The table lists band gap, surface energy, electron affinity and ionisation energy for 7 films that contain antimony, calculated with PBEsol in VASP.

```
crystal           crystal structure    film  band gap (eV)  surface energy (J/m²)  electron affinity (eV)  ionisation energy (eV)
GaIn2BiSb2(010)                Imm2   9.2 Å           0.25                  0.436                     4.1                    4.30
Rb3Sb(0001)                P6_3/mmc   5.6 Å           0.35                  0.174                     1.7                    2.10
Sb2O3(001)                     Pccn   5.4 Å           0.56                  0.691                     5.5                    6.06
BiSbSe3(010)                     Cc   7.5 Å           1.00                  0.198                     4.1                    5.13
Li3SbO4(100)                 I4/mmm  10.4 Å           1.75                  0.678                     4.1                    5.81
Li2TaSbO6(11-20)                R-3   5.2 Å           2.59                  1.106                     4.1                    6.68
SbPO4(010)                   P2_1/m  14.6 Å           3.65                  0.172                     3.2                    6.84
```

Of all the entries, SbPO4(010) reaches the largest band gap and GaIn2BiSb2(010) the smallest, with 3.65 eV and 0.25 eV respectively. In most pairs of crystals, the one with the higher ionisation energy also has the larger band gap. A departure from this pattern is seen for GaIn2BiSb2(010) and Rb3Sb(0001). Their ionisation energies are 4.30 eV and 2.10 eV, so GaIn2BiSb2(010) has the higher ionisation energy, but the band gaps are 0.25 eV and 0.35 eV, so the band gap of GaIn2BiSb2(010) is smaller. Averaged over the 4 crystals that contain oxygen, the band gap is 2.14 eV, while the remaining crystals average 0.53 eV.